## Survey of films that contain oxygen with respect to minimum direct gap, electron affinity and ionisation energy

Listed below are 7 films that contain oxygen together with their minimum direct gap, electron affinity and ionisation energy. Each value is the result of a PBEsol calculation performed in GPAW. Prior to these calculations, all structures were relaxed with PBE.

<table>
<tr><th>crystal</th><th>crystal structure</th><th>film</th><th>minimum direct gap (eV)</th><th>electron affinity (eV)</th><th>ionisation energy (eV)</th></tr>
<tr><td>Ta2O5(010)</td><td>Pmmn</td><td>19.7 Å</td><td>1.736</td><td>4.9</td><td>5.674</td></tr>
<tr><td>AlBiO3(11-20)</td><td>R3c</td><td>10.8 Å</td><td>2.378</td><td>3.4</td><td>5.715</td></tr>
<tr><td>CdO(110)</td><td>zinc blende</td><td>7.3 Å</td><td>0.671</td><td>5.1</td><td>5.780</td></tr>
<tr><td>NbNO(110)</td><td>I4_1md</td><td>5.6 Å</td><td>1.850</td><td>4.6</td><td>6.435</td></tr>
<tr><td>AlGaO3(0001)</td><td>R-3</td><td>17.9 Å</td><td>3.565</td><td>3.0</td><td>6.544</td></tr>
<tr><td>MgZnO2(11-20)</td><td>P3m1</td><td>9.9 Å</td><td>1.949</td><td>3.9</td><td>5.856</td></tr>
<tr><td>MgGeO3(0001)</td><td>R-3</td><td>18.6 Å</td><td>3.705</td><td>2.2</td><td>5.836</td></tr>
</table>

The ranking by electron affinity is the exact inverse of the ranking by minimum direct gap for every crystal in the table. Of the crystals in the table, MgGeO3(0001) has the largest minimum direct gap at 3.705 eV, and CdO(110) the smallest at 0.671 eV.